The volume per atom and formation energy of crystals that contain tungsten from calculation

We calculated the volume per atom and formation energy of 13 crystals that contain tungsten with PBE in ABINIT 10.8.3 and list the results below. Unlike the other columns, the mean atomic mass comes from the formula, not from the calculations.

```
crystal    structure  volume per atom (Å³)  formation energy (eV/atom)  mean atomic mass (u)
Ru2W     cubic Laves                  15.0                       0.345                128.66
WO3        ReO3 type                  14.0                      -2.126                 57.96
WMo2            Fmmm                  15.9                      -0.005                125.25
WO3             Im-3                  14.0                      -2.126                 57.96
W2MoSi6         C222                  13.6                      -0.336                 70.24
AgW4            I4/m                  16.5                       0.474                168.65
AlW4C3      P6_3/mmc                  12.1                       0.132                 99.80
W3Mo            Ama2                  16.3                       0.084                161.87
WN           WC type                  10.3                      -0.087                 98.92
WAs2        P6_3/mmc                  19.7                       0.049                111.23
WP           WC type                  14.7                      -0.408                107.41
Na2WO4        spinel                  14.1                      -2.161                 41.97
WMo             Cmmm                  16.0                       0.000                139.90
```

Crystals with a larger volume per atom tend to have a higher mean atomic mass as well. Na2WO4 is an exception: its volume per atom is larger than that of AlW4C3 (14.1 Å³ against 12.1 Å³), yet its mean atomic mass is lower (41.97 u against 99.80 u). The smallest volume per atom, 10.3 Å³, belongs to WN, and the largest, 19.7 Å³, to WAs2.